# Work function, density of states near the Fermi level and surface energy of films with (001) faces

We list below the work function, density of states near the Fermi level and surface energy of 9 films with (001) faces. None of these numbers is measured: all come from PBE calculations run in Quantum ESPRESSO.

\begin{tabular}{lrrrrr}
\hline
crystal & crystal structure & film & work function (eV) & DOS within 0.2 eV of the Fermi level (states/eV per atom) & surface energy (J/m²) \\
\hline
Rh(001) & fcc & 11.5 Å & 5.1 & 1.5 & 2.40 \\
Ti3Te4(001) & C2/m & 12.4 Å & 4.7 & 0.7 & 0.84 \\
Ta3Si4Ge2(001) & C2 & 13.3 Å & 4.3 & 0.6 & 1.98 \\
NiCu2Sn(001) & Cmcm & 4.3 Å & 4.5 & 0.6 & 0.97 \\
SrAg2Hg(001) & Cmcm & 11.3 Å & 3.6 & 0.5 & 0.63 \\
Cr3Te4(001) & C2/m & 12.3 Å & 4.8 & 0.5 & 0.79 \\
Ga2Ni3Sb2(001) & C2/m & 15.4 Å & 4.1 & 0.4 & 0.56 \\
NbB(001) & Cmcm & 4.8 Å & 3.7 & 0.4 & 3.26 \\
MgZn(001) & C2/m & 18.4 Å & 3.7 & 0.4 & 0.73 \\
\hline
\end{tabular}

On the whole, the work function is larger where the density of states near the Fermi level is higher, although this is a tendency and not a strict rule. SrAg2Hg(001) and Ga2Ni3Sb2(001) go against this. Although SrAg2Hg(001) has the higher density of states near the Fermi level of the two (0.5 states/eV per atom and 0.4 states/eV per atom), its work function of 3.6 eV is smaller than the 4.1 eV of Ga2Ni3Sb2(001). The work function ranges from 3.6 eV for SrAg2Hg(001) up to 5.1 eV for Rh(001).